We used GPAW with RPBE+D3 to calculate the volume per atom, band gap and density of 11 crystals that contain gallium, and the table summarizes what came out. The mean atomic mass is not a result of the calculations but follows directly from the formula.

| crystal | structure | volume per atom (Å³) | band gap (eV) | mean atomic mass (u) | density (g/cm³) |
|---|---|---|---|---|---|
| AlGaO3 | R3c | 9.5 | 3.583 | 29 | 5.06 |
| GaN | zinc blende | 12.1 | 1.497 | 42 | 5.75 |
| GaP | wurtzite | 21.1 | 1.400 | 50 | 3.97 |
| GaSe | R3m | 25.4 | 0.770 | 74 | 4.85 |
| Ga4TeSe3 | P3m1 | 27.0 | 0.478 | 80 | 4.95 |
| GaInSe2 | P6_3mc | 27.8 | 0.385 | 86 | 5.12 |
| GaIn2N3 | P-3m1 | 11.8 | 0.331 | 57 | 8.02 |
| GaInTe2 | P6_3mc | 34.0 | 0.184 | 110 | 5.37 |
| GaIn2As3 | P-3m1 | 22.2 | 0.000 | 87 | 6.55 |
| GaInSb2 | P-4m2 | 32.5 | 0.000 | 107 | 5.46 |
| GaInAs2 | P-4m2 | 26.3 | 0.000 | 84 | 5.28 |

The mean band gap is 0.150 eV among the 6 crystals that contain indium and 1.546 eV among those that do not. As a rule, though not in every case, the crystals with a larger band gap are those with a lower mean atomic mass. A counterexample is Ga4TeSe3, whose band gap (0.478 eV) is larger than that of GaIn2N3 (0.331 eV) but whose mean atomic mass (80 u) is higher than the value for GaIn2N3 (57 u).

As is usual for RPBE+D3, the calculated band gaps are likely smaller than measured ones.